Calculated with r2SCAN in the unnamed code, the formation energy and volume per atom of 12 crystals of space group C2/c are listed here.

\begin{tabular}{lrr}
\hline
crystal & formation energy (eV/atom) & volume per atom (Å³) \\
\hline
NaNbO3 & -2.68 & 13.8 \\
Ga2GeO5 & -1.94 & 11.0 \\
MgH2SO5 & -1.80 & 9.9 \\
MgTeH2O5 & -1.43 & 11.9 \\
FeTeO4F & -1.30 & 14.0 \\
NaMgAlSe3 & -1.07 & 24.5 \\
Sr2ZnPd2 & -0.61 & 24.0 \\
Pb3TeSe2 & -0.61 & 31.3 \\
Ag2Au & -0.07 & 17.4 \\
Ga2Co3GeSn & -0.04 & 14.0 \\
SrCa2 & 0.01 & 47.4 \\
AuPt2 & 0.07 & 16.0 \\
\hline
\end{tabular}

As a rule, though not in every case, the crystals with a larger volume per atom also have a higher formation energy. NaMgAlSe3 and Ga2Co3GeSn go against this tendency. The volume per atom of NaMgAlSe3 is 24.5 Å³ and that of Ga2Co3GeSn is 14.0 Å³, but the formation energy of NaMgAlSe3, −1.07 eV/atom, is lower than that of Ga2Co3GeSn, −0.04 eV/atom. The volume per atom hardly separates NaNbO3 (13.8 Å³) from Ga2Co3GeSn (14.0 Å³). Their formation energies, −2.68 eV/atom and −0.04 eV/atom, are clearly apart. SrCa2 has the largest volume per atom in the table, 47.4 Å³. The smallest belongs to MgH2SO5, with 9.9 Å³. For the 5 crystals that contain oxygen, the volume per atom averages 12.1 Å³. The remaining crystals average 24.9 Å³.